Young's modulus, volume per atom, formation energy and bulk modulus, crystals that contain phosphorus

Calculated with PET-OMat-S in UPET: Young's modulus, volume per atom, formation energy and bulk modulus for 15 crystals that contain phosphorus.

```
crystal            Young's modulus (GPa)  volume per atom (Å³)  formation energy (eV/atom)  bulk modulus (GPa)
BaHfPCl (R3m)                      50.15                 25.43                       -1.21                40.9
Ca3Ag3AsP2 (P3)                    95.96                 20.75                       -0.77                63.8
LiNiP (Pnma)                      139.26                 12.43                       -0.69               104.1
MnFeP2 (Pmn2_1)                   290.91                 11.45                       -0.63               177.4
NaLi2P (Heusler)                   65.08                 15.21                       -0.56                39.5
Al2Ga2P3N (Fmm2)                  137.56                 17.92                       -0.54                92.7
Al4As3P (P6_3mc)                  104.54                 22.82                       -0.51                69.1
Al5As4P (R3m)                     102.77                 22.99                       -0.51                70.3
Al5In3P4N4 (Cm)                   134.99                 16.91                       -0.46               101.8
B5P4N (Cm)                        322.46                 10.50                       -0.36               172.4
Ga5InAs2P4 (Cm)                   101.89                 22.67                       -0.34                65.6
Na6BiP (P-3m1)                     25.08                 27.87                       -0.34                18.5
AlGa2Sb2P (I-4m2)                  80.65                 26.88                       -0.18                52.3
GaInBiP (Pmm2)                     42.27                 29.70                       -0.05                43.7
Cu2PbPN (P4/mmm)                   47.01                 16.42                        0.48                82.0
```

Bulk modulus tends to be lower where volume per atom is larger. One exception: the volume per atom of Al5As4P is larger than that of NaLi2P, 22.99 Å³ against 15.21 Å³, yet its bulk modulus, 70.3 GPa, is higher than 39.5 GPa. The largest volume per atom belongs to GaInBiP (29.70 Å³), the smallest volume per atom to B5P4N (10.50 Å³). The 4 crystals that contain nitrogen have a mean volume per atom of 15.44 Å³, the rest 21.65 Å³.